# Comparison of crystals of space group R3m by volume per atom and density

We calculated the volume per atom and density of 10 crystals of space group R3m with PBEsol in the unnamed plane-wave code and list the results below. The mean atomic mass requires no calculation, since the formula alone fixes it.

| crystal | volume per atom (Å³) | density (g/cm³) | mean atomic mass (u) |
|---|---|---|---|
| ZnPb3Te2Se2 | 28.22 | 8.1 | 137.52 |
| Zr2CoAuSn2 | 20.27 | 9.2 | 112.63 |
| CaZnGaPt | 20.29 | 7.6 | 92.57 |
| Cs4NaLiCo2F12 | 16.18 | 4.7 | 45.37 |
| BeGeAs2 | 19.59 | 4.9 | 57.87 |
| Ga4InAs4N | 21.10 | 5.6 | 70.74 |
| Ga3InBBi5 | 30.58 | 7.5 | 137.97 |
| Ag4Bi4Se7S | 23.46 | 8.2 | 115.77 |
| GaInCuO4 | 11.55 | 6.4 | 44.58 |
| GeSnTeS | 25.06 | 5.8 | 87.75 |

- The smallest volume per atom, 11.55 Å³, belongs to GaInCuO4, and the largest, 30.58 Å³, to Ga3InBBi5.
- Crystals with a higher mean atomic mass tend to have a larger volume per atom as well.
- The trend does not hold for Zr2CoAuSn2 relative to Ga4InAs4N. The mean atomic mass is higher for Zr2CoAuSn2 (112.63 u) than for Ga4InAs4N (70.74 u), while the volume per atom is smaller for Zr2CoAuSn2 (20.27 Å³) than for Ga4InAs4N (21.10 Å³).